# Crystals with the Heusler structure: elastic constant C12 and lattice parameter a

Calculations with PET-OMat-S in UPET were performed for 17 crystals with the Heusler structure, and the resulting elastic constant C12 and lattice parameter a are collected in the table below.

\begin{tabular}{lrr}
\hline
crystal & C12 (GPa) & a (Å) \\
\hline
Ni2CuAg & 150 & 5.8876 \\
AlNi2Mo & 190 & 5.9049 \\
Al2RhOs & 134 & 6.0179 \\
LiGa2Ir & 117 & 6.1032 \\
AlRu2Mo & 207 & 6.1090 \\
Ni2RuPb & 166 & 6.1522 \\
Cu2AgGe & 105 & 6.1635 \\
HfV2Si & 138 & 6.1836 \\
ZnNi2Pb & 103 & 6.1936 \\
TiV2W & 143 & 6.1956 \\
Cu2AuSn & 106 & 6.3815 \\
TiGa2Ag & 79 & 6.4494 \\
MgAlAg2 & 72 & 6.5151 \\
CaCdPd2 & 80 & 6.7838 \\
Zr2HfGa & 99 & 6.9030 \\
Zr2HfAl & 98 & 6.9485 \\
Zr2HfIn & 96 & 7.0873 \\
\hline
\end{tabular}

For most entries, a larger lattice parameter a is accompanied by a lower elastic constant C12. AlRu2Mo and Ni2CuAg run against this tendency. Although AlRu2Mo has the larger lattice parameter a (6.1090 Å, compared with 5.8876 Å for Ni2CuAg), its elastic constant C12 of 207 GPa is higher than the 150 GPa of Ni2CuAg. The tendency is also not followed by Ni2RuPb and Al2RhOs. For Ni2RuPb, the lattice parameter a (6.1522 Å) is larger than for Al2RhOs (6.0179 Å), but the elastic constant C12 (166 GPa) is higher than for Al2RhOs (134 GPa). LiGa2Ir and AlRu2Mo have nearly the same lattice parameter a (6.1032 Å and 6.1090 Å), but clearly different values of the elastic constant C12 (117 GPa and 207 GPa).